Calculated work function and density of states near the Fermi level for 16 sheets that contain niobium follow. Method: PBE, program: Quantum ESPRESSO.

\begin{tabular}{lrr}
\hline
crystal & work function (eV) & DOS within 0.2 eV of the Fermi level (states/eV per atom) \\
\hline
NbO2 & 7.0 & 0.8 \\
TaNbTe2Se2 & 5.2 & 0.8 \\
TaNbSe2S2 & 5.7 & 0.7 \\
TaNb2Te6 & 4.7 & 0.7 \\
TaNb2Se6 & 5.0 & 0.6 \\
TaNb2VS8 & 5.5 & 0.5 \\
TaNb2S6 & 5.4 & 0.5 \\
ZrNbWS6 & 6.0 & 0.5 \\
NbSnS4 & 5.7 & 0.5 \\
TaNbSe2O2 & 6.0 & 0.5 \\
ScNbTe2Se2 & 5.1 & 0.4 \\
NbWMoS6 & 5.9 & 0.4 \\
Nb2WMoS8 & 6.0 & 0.3 \\
NbSbSe4 & 5.3 & 0.2 \\
TaNb2O6 & 5.3 & 0.2 \\
Nb2PdSe2S4 & 5.6 & 0.2 \\
\hline
\end{tabular}

The table gives no clear connection between density of states near the Fermi level and work function. Work function ranges from 4.7 eV for TaNb2Te6 to 7.0 eV for NbO2. The 3 crystals that contain tellurium have a mean work function of 5.0 eV. The others average 5.7 eV.